**Defect formation energy and maximum atomic spin moment of point defects in crystals that contain indium**

Using VASP 6.6.1 with r2SCAN, we computed the defect formation energy and maximum atomic spin moment of 10 point defects in crystals that contain indium. The results are listed in the table.

```
crystal      crystal structure                                                     defect  defect formation energy (eV)  max. spin moment of an atom (μB)
Ga2In4As3P3                 Cm  P-on-Ga antisite (next to 1 As and 3 P), cell of 36 atoms                           2.6                             0.000
In7As5P2                   R3m                 As vacancy (site 2 of 5), cell of 41 atoms                           2.9                             0.110
AlIn2N3                   P3m1                 Al vacancy (site 1 of 2), cell of 35 atoms                           7.8                             0.542
AlGa4InP6                 P3m1                 Ga vacancy (site 2 of 4), cell of 35 atoms                           4.8                             0.317
GaIn5Se6                     –   Ga-on-Se antisite (site 5 of 6), sheet, cell of 36 atoms                           3.3                             0.162
Al2GaInO6                   R3                               In vacancy, cell of 39 atoms                           8.3                             0.595
Ga2InP3                  I-4m2                               In vacancy, cell of 29 atoms                           4.2                             0.112
Ga3InN4                   P3m1                 Ga vacancy (site 3 of 3), cell of 31 atoms                           6.7                             0.574
Al2GaInN4                   Cm                 Ga vacancy (site 2 of 2), cell of 31 atoms                           7.2                             0.504
ScInN2                    C2/m                 Sc vacancy (site 1 of 2), cell of 23 atoms                           9.6                             0.352
```

The highest defect formation energy in the table was found for the Sc vacancy in ScInN2, at 9.6 eV, while the lowest defect formation energy was that of the P-on-Ga antisite in Ga2In4As3P3, at 2.6 eV. When the crystals were compared, those with a higher defect formation energy mostly also had a larger maximum atomic spin moment. The Sc vacancy in ScInN2 and the Ga vacancy in Ga3InN4 went against this. With 9.6 eV, the Sc vacancy in ScInN2 had a higher defect formation energy than the Ga vacancy in Ga3InN4, which had 6.7 eV. Even so, the maximum atomic spin moment of the Sc vacancy in ScInN2, 0.352 μB, was smaller than that of the Ga vacancy in Ga3InN4, 0.574 μB. The 4 crystals that contain phosphorus had a mean defect formation energy of 3.6 eV, while the mean for the remaining crystals was 7.2 eV.

Each defect was neutral, and its energy was calculated for atoms exchanged with the pure elements.